**Results for crystals of space group P4mm that contain chlorine: volume per atom and band gap**

Below are calculated values of the volume per atom and band gap for 6 crystals of space group P4mm that contain chlorine. The method is PBE, and the program is VASP.

| crystal | volume per atom (Å³) | band gap (eV) |
|---|---|---|
| CsPbCl3 | 37.7 | 2.2 |
| Pt2B2Cl | 20.6 | 0.0 |
| KCl | 28.3 | 4.8 |
| LiCoCl3 | 23.9 | 0.2 |
| SnBrCl3 | 38.2 | 1.6 |
| AgPdCl3 | 25.8 | 0.0 |

In most cases, a larger band gap goes with a larger volume per atom. The tendency fails for KCl and SnBrCl3. Of the two, KCl has the larger band gap, with 4.8 eV against 1.6 eV. But the volume per atom of KCl is smaller: 28.3 Å³ against 38.2 Å³.

The band gaps here come from PBE. Such values are usually smaller than measured ones.